The table below lists the shear modulus and bulk modulus of 9 crystals of space group C2/m, all calculated with PBE+D3(BJ) in VASP.

| crystal | shear modulus (GPa) | bulk modulus (GPa) |
|---|---|---|
| GeSeS | 21 | 38.5 |
| PtSnSe2S2 | 24 | 38.5 |
| Zr3Se4S2 | 27 | 36.8 |
| InS | 20 | 35.7 |
| Y2GeI2 | 17 | 26.4 |
| CaCdCl4 | 10 | 20.0 |
| CaMg2I6 | 9 | 16.2 |
| LiBiBr4 | 8 | 15.1 |
| LiBiI4 | 8 | 14.9 |

On the whole, a higher bulk modulus goes with a higher shear modulus in this table. Check GeSeS and Zr3Se4S2 for yourself. GeSeS has the higher bulk modulus (38.5 GPa, against 36.8 GPa for Zr3Se4S2), yet its shear modulus (21 GPa) is lower than that of Zr3Se4S2 (27 GPa). Averaged over the 4 crystals that contain sulfur, the bulk modulus is 37.4 GPa, against 18.5 GPa for the remaining crystals.